A table of Fermi velocities for crystals that contain rhodium

For 9 crystals that contain rhodium, the following table gives the Fermi velocities as calculated with RPBE in VASP. All calculations start from crystal structures relaxed with PBEsol. The mean atomic mass is included for reference and follows from the formula alone.

<table>
<tr><th>crystal</th><th>structure</th><th>mean Fermi velocity (×10⁵ m/s)</th><th>mean atomic mass (u)</th></tr>
<tr><td>CdPtRhBi</td><td>F-43m</td><td>3.5</td><td>154.8</td></tr>
<tr><td>NaPtRhBi</td><td>F-43m</td><td>2.7</td><td>132.5</td></tr>
<tr><td>RhRu</td><td>WC type</td><td>4.7</td><td>102.0</td></tr>
<tr><td>TiAlCoRh</td><td>P4mm</td><td>2.6</td><td>59.2</td></tr>
<tr><td>LuMnRh2</td><td>Heusler</td><td>3.3</td><td>108.9</td></tr>
<tr><td>MnRh2Ge</td><td>Heusler</td><td>3.9</td><td>83.3</td></tr>
<tr><td>LiPtRhBi</td><td>F-43m</td><td>2.9</td><td>128.5</td></tr>
<tr><td>AgPtRhBi</td><td>F-43m</td><td>3.7</td><td>153.7</td></tr>
<tr><td>TiMnRh2</td><td>Heusler</td><td>3.8</td><td>77.2</td></tr>
</table>

Of all the crystals in the table, RhRu has the highest Fermi velocity at 4.7 ×10⁵ m/s, while TiAlCoRh has the lowest Fermi velocity at 2.6 ×10⁵ m/s. The mean atomic mass does not follow the Fermi velocity in any obvious way across this set of crystals.